All entries in the table below, the mean nearest-neighbour distance and net spin moment per atom of 7 crystals that contain rhenium, are results of calculations with r2SCAN performed in VASP.

```
crystal	mean nearest-neighbour distance (Å)	net moment per atom (μB)
Sr2NiReO6 (I4/m)	2.07	0.30
Ba2ZnReO6 (Fm-3m)	2.14	0.10
Co2ReGe (Heusler)	2.54	1.23
K2ReI6 (Fm-3m)	3.02	0.33
CrReO4 (P-43m)	1.82	0.83
Th2FeReB8 (Amm2)	2.02	0.21
Sr2MgReO6 (I4/m)	2.08	0.10
```

No clear connection between the net spin moment per atom and the mean nearest-neighbour distance emerges from these data. Of the crystals in the table, K2ReI6 has the largest mean nearest-neighbour distance, at 3.02 Å, and CrReO4 the smallest, at 1.82 Å.